Calculated minimum direct gaps for crystals that contain magnesium

For 7 crystals that contain magnesium, the minimum direct gaps were calculated with G0W0@PBE in ABINIT 10.8.3. The results are listed in the table below. The structures were not relaxed with the method used here but were obtained earlier with PBE. The mean atomic mass is obtained from the formula alone and is not an outcome of the calculations.

| crystal | structure | mean atomic mass (u) | minimum direct gap (eV) |
|---|---|---|---|
| MgO | zinc blende | 20.15 | 5.649 |
| MgO | wurtzite | 20.15 | 5.557 |
| LiMgN | half-Heusler | 15.08 | 3.450 |
| MgZn2O3 | P-3m1 | 33.84 | 3.107 |
| MgTiO3 | cubic perovskite | 24.03 | 2.879 |
| BaMg2Sb2 | P-3m1 | 85.89 | 2.102 |
| KMgSb | P4/nmm | 61.72 | 1.962 |

Crystals with a larger minimum direct gap tend to have a lower mean atomic mass. The tendency does not hold for MgO (zinc blende) and LiMgN. The minimum direct gap of MgO (zinc blende), 5.649 eV, is larger than that of LiMgN, 3.450 eV, but its mean atomic mass, 20.15 u, is higher than the 15.08 u of LiMgN. The minimum direct gap ranges from 1.962 eV for KMgSb to 5.649 eV for MgO (zinc blende). The 4 crystals that contain oxygen have a mean minimum direct gap of 4.298 eV. For the others the mean is 2.505 eV.